### Change in volume per atom, density of states near the Fermi level and distance to the site's neighbours for a set of point defects in crystals that contain nitrogen

The following values of change in volume per atom, density of states near the Fermi level and distance to the site's neighbours were calculated for 13 point defects in crystals that contain nitrogen with r2SCAN, using GPAW 26.7.0.

| crystal | crystal structure | defect | change in volume (%) | DOS within 0.4 eV of the Fermi level (states/eV per atom) | mean distance to neighbours (Å) |
|---|---|---|---|---|---|
| NbN | WC type | 25% Ta | -0.1 | 0.085 | 2.220 |
| Hf4C3N | Pm-3m | 25% Y | 5.8 | 0.121 | 2.353 |
| Ta5NbN6 | P-62m | 16.7% C | 1.1 | 0.121 | 2.144 |
| HfTiCN | P4mm | 25% Zr | 0.5 | 0.254 | 2.258 |
| ZrHf6N7 | C2/m | 14.3% Cl | 7.8 | 0.271 | 2.633 |
| ZrN | NiAs type | 25% Hf | -0.8 | 0.271 | 2.273 |
| Hf2CN | Pm | 16.7% V | -3.6 | 0.304 | 2.261 |
| Ta2W3CN4 | P-6m2 | 25% O | 13.1 | 0.304 | 2.410 |
| TaW2MoN4 | Amm2 | 25% C | 0.5 | 0.352 | 2.197 |
| TaNbCN | P3m1 | 25% O | 0.2 | 0.431 | 2.285 |
| TiMoN2 | P-6m2 | 25% Sn | 3.6 | 0.445 | 2.074 |
| MoN | P6_3mc | 12.5% Sn | 3.5 | 0.451 | 2.291 |
| Ta3VW2N6 | Pmm2 | 16.7% O | 1.0 | 0.461 | 2.262 |

Sorting by the change in volume per atom does not bring the density of states near the Fermi level into any recognizable order.